## Results for films with (100) faces: electron affinity, ionisation energy and minimum direct gap

This step of the workflow collects the electron affinity, ionisation energy and minimum direct gap of 13 films with (100) faces, each calculated with HSE06@PBE using GPAW 26.7.0. Before these calculations, the structures had been relaxed with a different method, PBE.

```
crystal         crystal structure              film  electron affinity (eV)  ionisation energy (eV)  minimum direct gap (eV)
Si4GeSn(100)                 Imm2   6.0 Å, H-capped                     3.1                     4.9                     1.79
SiGe(100)                    Pmma   7.9 Å, H-capped                     3.1                     5.0                     1.89
Si3Ge(100)                   P2/m  12.8 Å, H-capped                     3.5                     5.0                     1.63
Bi2Se3(100)                  Pnma            17.5 Å                     4.2                     5.7                     1.58
Al3AsP2(100)                I-4m2             9.9 Å                     4.4                     6.0                     1.82
Al2InAs2P(100)               Imm2             4.1 Å                     3.4                     6.0                     2.66
Zn4CdSe4S(100)               Imm2             4.1 Å                     3.3                     6.6                     3.26
LaClO(100)                 P4/nmm            10.3 Å                     0.6                     6.7                     6.23
ZrHfO4(100)                  Pmmn             7.2 Å                     1.7                     7.2                     5.53
GeSnO4(100)                Pmn2_1             7.7 Å                     6.1                     8.0                     1.92
ZrO2(100)                I4_1/amd             4.0 Å                     2.4                     8.3                     6.00
GeO2(100)                  rutile            20.1 Å                     6.4                     9.6                     3.22
SiO2(100)                  rutile             4.2 Å                     3.8                    10.3                     6.52
```

At 10.3 eV, the ionisation energy of SiO2(100) is the highest in this set, while Si4GeSn(100) has the lowest ionisation energy, 4.9 eV. Across most of the table, the crystals with a larger minimum direct gap are also the ones with a higher ionisation energy. GeO2(100) and LaClO(100) are one counterexample. The minimum direct gap of LaClO(100) (6.23 eV) is larger than that of GeO2(100) (3.22 eV), but the ionisation energy of LaClO(100) (6.7 eV) is lower than that of GeO2(100) (9.6 eV). A similar minimum direct gap does not mean a similar ionisation energy here. The minimum direct gap is 3.26 eV for Zn4CdSe4S(100) and 3.22 eV for GeO2(100), while the ionisation energy is 6.6 eV and 9.6 eV.